This table gives calculated band gaps for 10 crystals of three elements. The calculations used PBE and were run in Quantum ESPRESSO 7.5. All structures had been relaxed with PBEsol before these calculations. The mean atomic mass comes straight from the formula, not from the calculations.

| crystal | structure | mean atomic mass (u) | band gap (eV) |
|---|---|---|---|
| GaAl3N4 | Pm | 26 | 3.552 |
| Sc2AlN3 | Immm | 26 | 0.499 |
| TiGeO4 | P2_1 | 31 | 4.048 |
| LuAl3O6 | R3 | 35 | 5.247 |
| LiAgS | P4_2/mmc | 49 | 0.269 |
| Hf2SnO6 | C222 | 64 | 3.737 |
| TiTaCo6 | P-6m2 | 73 | 0.000 |
| In3SbP2 | Imm2 | 88 | 0.000 |
| NiReGe | half-Heusler | 106 | 0.000 |
| NbFe6Pb6 | P6/mmm | 129 | 0.000 |

The 3 crystals that contain oxygen have a mean band gap of 4.344 eV, the rest one of 0.617 eV. As a rule, a larger band gap comes with a lower mean atomic mass here, with some exceptions. The tendency does not hold for LuAl3O6 and GaAl3N4. With 5.247 eV, LuAl3O6 has a larger band gap than GaAl3N4 (3.552 eV), while its mean atomic mass, 35 u, is higher than that of GaAl3N4 (26 u).

Measured band gaps are usually larger than those calculated with PBE.